**Calculated longitudinal speed of sound, bulk modulus, Poisson's ratio and Young's modulus of crystals that contain tin**

Values of longitudinal speed of sound, bulk modulus, Poisson's ratio and Young's modulus are given for 15 crystals that contain tin. All were obtained from PET-OMat-S calculations performed with UPET.

```
crystal,longitudinal speed of sound (km/s),bulk modulus (GPa),Poisson's ratio,Young's modulus (GPa)
Sr4Ca4Ge3Sn (Pm),3.921,30.2,0.234,48
NiCuSn8 (C222),3.005,43.3,0.322,46
In3CuSn (Cm),2.684,47.6,0.461,11
InCuAu2Sn4 (P2/m),2.699,52.2,0.412,27
ZnSn3S4 (Pm-3m),4.287,56.0,0.299,67
Si5Ge6Sn (Pm),5.518,65.3,0.215,112
Si3Sn (R3m),5.864,66.7,0.246,102
Al8Sn3C3 (C2/m),5.020,70.5,0.353,62
Hf2GeSn (R3m),3.300,84.3,0.396,53
TaV2Mn3Sn2 (Amm2),4.360,99.1,0.262,141
Co3GeSnS2 (R-3m),5.135,101.5,0.251,152
Hf6AlSn (Pm-3),3.755,106.0,0.309,121
Nb6SnPb (Pm-3),4.113,140.1,0.445,46
NiSnN2 (P3m1),5.436,146.7,0.390,97
V4Ni4Si3Sn (P-43m),6.400,153.3,0.293,191
```

Crystals with a higher Poisson's ratio generally have a lower Young's modulus. Although Hf6AlSn has a higher Poisson's ratio than Sr4Ca4Ge3Sn (0.309 and 0.234), its Young's modulus of 121 GPa is higher than the 48 GPa of Sr4Ca4Ge3Sn.